**Computed formation energy and density, crystals of three elements**

This table holds formation energy and density of 10 crystals of three elements, all worked out by calculation in UPET with PET-OMat-S.

```
crystal      structure  formation energy (eV/atom)  density (g/cm³)
Mn2SbAs          P-6m2                       -0.11              7.0
LuZrHf2           Pmm2                        0.04             10.8
TiVGe2            Pmm2                       -0.30              6.6
Zr2TaN3         I4/mmm                       -1.51              9.6
BeAlB     half-Heusler                       -0.07              2.5
Ho3YN4           Pm-3m                       -1.80              9.1
BSbN2              R3m                        0.35              6.2
B2SbN              R3m                        0.75              5.4
NbAlW            P-6m2                        0.16              9.9
Cd3HgAs8          C222                       -0.02              5.9
```

There is no clear relation between the density and the formation energy in this table. The 3 crystals that contain boron have a mean density of 4.7 g/cm³. The others average 8.4 g/cm³.